Calculated values of volume per atom and net spin moment per atom for crystals of three elements

The following table reports calculated volume per atom and net spin moment per atom for 15 crystals of three elements, obtained with PBE in VASP. The mean atomic mass is included for reference and is fixed by the formula, independent of the calculations.

| crystal | volume per atom (Å³) | mean atomic mass (u) | net moment per atom (μB) |
|---|---|---|---|
| EuNi2Ge2 (I4/mmm) | 17.20 | 82.92 | 1.38 |
| La5Fe2Co17 (R-3m) | 15.07 | 75.34 | 1.05 |
| Mn2Ga2Ge (P-4c2) | 15.12 | 64.39 | 0.77 |
| Mn3AlPt12 (P-6m2) | 15.10 | 158.30 | 0.73 |
| Cr3Os5B2 (P4/mbm) | 12.41 | 112.88 | 0.41 |
| Nb6Co11B5 (C2/m) | 11.58 | 57.26 | 0.35 |
| SrCr2Ga3 (Cmcm) | 19.05 | 66.80 | 0.26 |
| Y4ZrNi25 (Cmmm) | 13.36 | 63.81 | 0.25 |
| TiTa2Ni3 (P-3) | 14.11 | 97.64 | 0.00 |
| CrIrSi (Pnma) | 14.01 | 90.77 | 0.00 |
| La2In8Ni (P4/mmm) | 25.37 | 114.10 | 0.00 |
| ZrNiSi (Pnma) | 15.01 | 59.33 | 0.00 |
| MnGa2Ge (P4_2/mnm) | 16.56 | 66.75 | 0.00 |
| SrAl9Co2 (P6/mmm) | 17.64 | 37.36 | 0.00 |
| GaNi2Sn3 (Fd-3m) | 18.84 | 90.54 | 0.00 |

No systematic correlation between the volume per atom and the net spin moment per atom is apparent in these data. Averaged over the 3 crystals that contain germanium, the net spin moment per atom is 0.72 μB, against 0.25 μB for the others.